Below are density, volume per atom and formation energy for 7 crystals of space group Fmm2 that contain nitrogen. These are calculated values, obtained with PBEsol in Quantum ESPRESSO 7.5. Mean atomic mass comes from the chemical formula, not from the calculations.

| crystal | density (g/cm³) | mean atomic mass (u) | volume per atom (Å³) | formation energy (eV/atom) |
|---|---|---|---|---|
| WMo3N4 | 11.0 | 66.0 | 9.9 | -0.49 |
| TaW7N8 | 16.2 | 98.7 | 10.1 | -0.43 |
| TaNb7N8 | 9.2 | 59.0 | 10.6 | -1.37 |
| Hf4TaNb2VN8 | 12.1 | 77.7 | 10.7 | -1.59 |
| Y2Sc4GaInN8 | 5.6 | 40.9 | 12.0 | -1.45 |
| Rb2Ti2Cu2PN3 | 4.3 | 46.7 | 18.2 | -0.65 |
| Rb2Ti2Cu2P3N | 3.7 | 50.1 | 22.2 | -0.64 |

The volume per atom and the density tend to move in opposite directions in this table. TaW7N8 and WMo3N4 go against this tendency. TaW7N8 has the larger volume per atom of the two (10.1 Å³ against 9.9 Å³). Yet its density is higher: 16.2 g/cm³ against 11.0 g/cm³.

TaW7N8 has the larger volume per atom, yet it is denser than WMo3N4. Its atoms are heavier on average: 98.7 u against 66.0 u. Density is the mean atomic mass divided by the volume per atom, so the heavier atoms outweigh the larger volume. For Rb2Ti2Cu2P3N the volume per atom is 22.2 Å³, the largest value here. For WMo3N4 it is 9.9 Å³, the smallest value.